Each row is one of 18 crystals of three elements. The columns give the shear modulus, longitudinal speed of sound and Debye temperature. These are calculated values, obtained with PET-OMat-S in UPET.

| crystal | structure | shear modulus (GPa) | longitudinal speed of sound (km/s) | elastic Debye temperature (K) |
|---|---|---|---|---|
| Zr4VN5 | R-3m | 128.19 | 7.633 | 627.6 |
| ZnAsS | Pnma | 19.26 | 3.999 | 251.4 |
| CoMoGe2 | P2_1 | 67.89 | 5.346 | 383.2 |
| CoRhMo6 | Pm-3 | 87.14 | 5.949 | 395.9 |
| V6PtSi | Pm-3 | 90.78 | 6.208 | 466.1 |
| YPd4B | P6/mmm | 51.52 | 4.789 | 316.2 |
| CrFeO3 | R32 | 93.79 | 8.014 | 661.1 |
| Mg2MnB6 | C2/m | 154.75 | 11.054 | 1056.6 |
| SnPb3C2 | C222_1 | 23.55 | 3.187 | 190.3 |
| Ti4CN2 | I4/mmm | 131.59 | 8.899 | 764.1 |
| Na3I2Br | P-6m2 | 6.94 | 2.724 | 148.6 |
| AgAuSn2 | P-3m1 | 13.96 | 2.964 | 142.6 |
| CsRbBr8 | Pc | 2.24 | 1.474 | 77.5 |
| ZnCdO2 | P4/mmm | 47.76 | 5.295 | 375.6 |
| MnFeCo6 | Fm-3m | 76.67 | 4.879 | 437.7 |
| Ca4Si5Ge3 | R3m | 41.64 | 5.968 | 422.8 |
| NbNiPt | Imm2 | 84.79 | 5.027 | 347.3 |
| TaNbW2 | C2/m | 67.08 | 4.550 | 269.6 |

Crystals with a higher Debye temperature mostly have a higher longitudinal speed of sound as well. There are exceptions. MnFeCo6 is an exception. Its Debye temperature is higher than that of CoMoGe2 (437.7 K against 383.2 K). Yet its longitudinal speed of sound is lower: 4.879 km/s against 5.346 km/s.